GPAW 26.7.0 calculations with PBE0@PBE give the minimum direct gap, electron affinity and ionisation energy listed here for 8 films with (100) faces that contain oxygen. All geometries come from an earlier relaxation with LDA.

```
crystal,crystal structure,film,minimum direct gap (eV),electron affinity (eV),ionisation energy (eV)
SiGeO4(100),Pmn2_1,4.1 Å,2.910,5.987,8.89
ZnO(100),P4_2/mnm,8.3 Å,3.694,3.766,7.46
HfGeO4(100),Cmmm,12.9 Å,3.839,5.730,9.57
InHO2(100),Pmn2_1,4.9 Å,4.000,3.751,7.75
HfO2(100),P4_2/nmc,8.8 Å,5.637,0.955,6.59
AlGaO3(100),C2/m,11.5 Å,5.905,2.573,8.48
ZrHfO4(100),Pmmn,3.5 Å,6.310,1.297,7.53
CO2(100),P4_12_12,8.0 Å,7.302,2.553,9.80
```

The minimum direct gap is largest for CO2(100), at 7.302 eV, and smallest for SiGeO4(100), at 2.910 eV. Crystals with a larger electron affinity mostly have a smaller minimum direct gap. Compare CO2(100) and HfO2(100): the electron affinity is larger for CO2(100) (2.553 eV, against 0.955 eV), but the minimum direct gap is larger (7.302 eV, against 5.637 eV).